# Calculated band gaps of crystals that contain tin

We start with 12 crystals that contain tin. Their band gaps were calculated with HISS in the unnamed plane-wave code, and the table shows the results. The structures themselves come from an earlier relaxation with r2SCAN, not from the method used for the properties. The mean atomic mass was not obtained from the calculations but simply worked out from each formula.

```
crystal             band gap (eV)  mean atomic mass (u)
CdCu2SnSe4 (I-42m)            1.0                 84.26
NiPdSn4 (P4/mmm)              0.0                106.66
Zr6AlSnC2 (Fm-3m)             0.0                 71.71
Ba2TiSnO6 (P4mm)              5.0                 53.72
AuSnAs (C2)                   0.4                130.20
Ga2Co3Sn2 (Immm)              0.0                 79.09
CdSnO3 (R3c)                  3.5                 55.82
SnO2 (Pbca)                   4.2                 50.24
ZrHfSn (P-62m)                0.0                129.47
CdSnO3 (R32)                  3.1                 55.82
La3SnO (Pm-3m)                0.0                110.29
ZrSnO4 (P2_1/c)               5.4                 45.66
```

It helps to split the table in two. Of the crystals, 6 contain oxygen, and their mean band gap is 3.5 eV, whereas the other crystals have a mean of 0.2 eV. As a rule, though not without exceptions, the crystals whose band gap is larger have a lower mean atomic mass. Not every pair follows this pattern. Compare AuSnAs and NiPdSn4: AuSnAs has the larger band gap, 0.4 eV to 0.0 eV, and still its mean atomic mass, 130.20 u, is higher than the 106.66 u of NiPdSn4. Another exception is found with CdCu2SnSe4 and Zr6AlSnC2. CdCu2SnSe4 has the larger band gap of the two (1.0 eV against 0.0 eV), yet its mean atomic mass is higher than that of Zr6AlSnC2 (84.26 u against 71.71 u).